With PBEsol in GPAW, the transverse speeds of sound were calculated for 8 crystals of space group Imm2. The table collects the results. Mean atomic masses are derived from the formulas and do not come from the calculations.

| crystal | transverse speed of sound (km/s) | mean atomic mass (u) |
|---|---|---|
| Ga5SbAs4 | 2.7 | 77.0 |
| Al3Sb2As | 2.8 | 66.6 |
| ZnCdHgTe3 | 1.6 | 126.9 |
| In5SbAs4 | 2.1 | 99.6 |
| Al5SbAs4 | 3.1 | 55.6 |
| Al2InP3 | 3.5 | 43.6 |
| Mg6SiGeSn | 3.6 | 40.6 |
| Na5LiS3 | 3.0 | 24.2 |

A higher transverse speed of sound usually comes with a lower mean atomic mass in this table, with some exceptions. Against this tendency, Al2InP3 has a higher transverse speed of sound than Na5LiS3 (3.5 km/s against 3.0 km/s) but a higher mean atomic mass (43.6 u against 24.2 u). A single element is replaced by the next heavier one from the same group in this series, and the transverse speed of sound drops each time: Al5SbAs4 3.1 km/s, Ga5SbAs4 2.7 km/s, In5SbAs4 2.1 km/s.